## Computed distance to the site's neighbours and change in volume per atom of selected point defects in crystals that contain magnesium

The table below lists the distance to the site's neighbours and change in volume per atom of 8 point defects in crystals that contain magnesium. All values were calculated with CHGNet 0.3.0 in the chgnet package.

```
crystal    crystal structure                                                                defect  mean distance to neighbours (Å)  change in volume (%)
Mg3ZnO4                 Pmm2  Al-doped, +0.75% biaxial strain in the (010) plane, cell of 32 atoms                           1.8961                −0.864
MgZrCu2C2             P4/mmm                                                               12.5% N                           1.9555                −0.682
Ba2MgReO6              Fm-3m                                                               4.17% N                           1.9963                 0.181
MgCr2O4               spinel                                                                25% Mn                           2.0490                 0.335
Mg5Zn2O7                R-3m                                                                20% Li                           2.1728                −0.602
Mg7ZnO8                 Cmmm                                                              14.3% Au                           2.3074                 6.087
MgZn5S6                 P3m1                                             I-doped, cell of 36 atoms                           2.8021                 2.095
CeMgPd                 P-62m                                                              11.1% Sr                           3.3400                 1.447
```

The change in volume per atom ranges from −0.864 % for Al-doped Mg3ZnO4 to 6.087 % for Mg7ZnO8 with 14.3% Au. Crystals with a larger distance to the site's neighbours mostly have a larger change in volume per atom as well, though this is a tendency and not a strict rule. The trend does not hold for CeMgPd with 11.1% Sr and Mg7ZnO8 with 14.3% Au. The distance to the site's neighbours is 3.3400 Å for CeMgPd with 11.1% Sr and 2.3074 Å for Mg7ZnO8 with 14.3% Au, while the change in volume per atom is 1.447 % and 6.087 % respectively, so the change in volume per atom of CeMgPd with 11.1% Sr is smaller.